Screening of films that contain cobalt: work function and density of states near the Fermi level

Listed below are the work function and density of states near the Fermi level of 8 films that contain cobalt, as obtained from calculations at the r2SCAN level with VASP. The calculations were performed on structures that had been relaxed with LDA beforehand.

| crystal | crystal structure | film | work function (eV) | DOS within 0.2 eV of the Fermi level (states/eV per atom) |
|---|---|---|---|---|
| Co3Ni2Si10(001) | C2/m | 8.0 Å | 5.17 | 0.5 |
| CoNiSi2(010) | Pmn2_1 | 10.3 Å | 5.02 | 0.6 |
| Co4Ru3(100) | C2/m | 12.4 Å | 4.85 | 1.5 |
| AlCoW(0001) | P3_112 | 6.4 Å | 4.63 | 0.5 |
| CoPdO2(11-20) | R-3m | 7.0 Å | 4.53 | 0.3 |
| MnCoSi(010) | Pnma | 3.5 Å | 4.51 | 0.6 |
| Co4Cu(001) | Immm | 12.2 Å | 4.17 | 0.8 |
| Al8Co3(100) | C2/m | 12.1 Å | 4.10 | 0.3 |

Among the crystals in the table, Co3Ni2Si10(001) has the largest work function, at 5.17 eV, and Al8Co3(100) has the smallest work function, at 4.10 eV. No consistent tendency in the work function can be read from the density of states near the Fermi level for this set of crystals. Averaged over the 3 crystals that contain silicon, the work function is 4.90 eV. The remaining crystals average 4.46 eV.